# Crystals that contain hafnium: volume per atom and net spin moment per atom

The 10 crystals that contain hafnium in the table come with their volume per atom and net spin moment per atom. These are PBE+U results from VASP 6.6.1. The mean atomic mass is not a calculated result. It follows from the formula.

| crystal | structure | mean atomic mass (u) | volume per atom (Å³) | net moment per atom (μB) |
|---|---|---|---|---|
| LiHfVO4 | Imma | 42.9 | 11.9 | 0.000 |
| HfCo2O4 | P4_1 | 51.5 | 11.9 | 0.000 |
| HfMn2O4 | P4_122 | 50.3 | 13.0 | 0.000 |
| Ba2HfCrO6 | I4/mmm | 60.1 | 13.5 | 0.000 |
| BaHfFe2O6 | R-3c | 52.4 | 15.6 | 0.000 |
| HfVF7 | P2_1 | 40.3 | 14.7 | 0.222 |
| NaHf2MnF11 | C2/m | 42.9 | 15.0 | 0.333 |
| HfMn3B2O8 | Pmc2_1 | 35.2 | 11.3 | 0.357 |
| Hf2CoO5 | Cmcm | 62.0 | 13.5 | 0.375 |
| NaEuHf2F11 | I4/m | 49.4 | 13.0 | 0.467 |

The mean atomic mass of HfMn2O4 (50.3 u) is close to that of NaEuHf2F11 (49.4 u). The net spin moment per atom, however, is 0.000 μB for HfMn2O4 and 0.467 μB for NaEuHf2F11. The net spin moment per atom does not follow the mean atomic mass in any obvious way. Among the entries, 7 contain oxygen. Their net spin moment per atom averages 0.105 μB, while the other crystals average 0.341 μB.